**Calculated Fermi velocity, formation energy, minimum optical phonon frequency and volume per atom for crystals that contain silver**

Calculations with PBEsol in VASP 6.6.1 gave the Fermi velocity, formation energy, minimum optical phonon frequency and volume per atom for 8 crystals that contain silver, which are tabulated below.

| crystal | structure | mean Fermi velocity (×10⁵ m/s) | formation energy (eV/atom) | min. optical phonon at Γ (cm⁻¹) | volume per atom (Å³) |
|---|---|---|---|---|---|
| Co2Ag | I4/mmm | 3.590 | 0.27 | 125 | 12.581 |
| ZnAgN | half-Heusler | 3.018 | 0.72 | -214 | 13.100 |
| Li2AlAg | Heusler | 10.510 | -0.15 | 138 | 14.726 |
| NiAg3 | P4/mmm | 5.326 | 0.14 | 95 | 14.996 |
| GaAgAu2 | F-43m | 9.023 | -0.05 | 98 | 16.720 |
| MnAg2Sn | Heusler | 6.999 | 0.17 | 103 | 17.668 |
| Ag2AuSn | Heusler | 11.126 | -0.01 | 83 | 18.435 |
| InAgSn | half-Heusler | 9.734 | 0.12 | 70 | 25.352 |

The extremes of the Fermi velocity were 11.126 ×10⁵ m/s for Ag2AuSn and 3.018 ×10⁵ m/s for ZnAgN. In general, a higher Fermi velocity went together with a lower formation energy, although not in every case. The comparison of MnAg2Sn with NiAg3 ran counter to this: a Fermi velocity of 6.999 ×10⁵ m/s against 5.326 ×10⁵ m/s came with a formation energy of 0.17 eV/atom against 0.14 eV/atom, so the formation energy of MnAg2Sn was higher. Averaged over the 3 crystals that contain tin, the Fermi velocity was 9.286 ×10⁵ m/s. The remaining crystals averaged 6.293 ×10⁵ m/s.

Where a negative frequency appeared in the table, it represented an imaginary mode, and the corresponding structure was therefore taken as not stable in this form.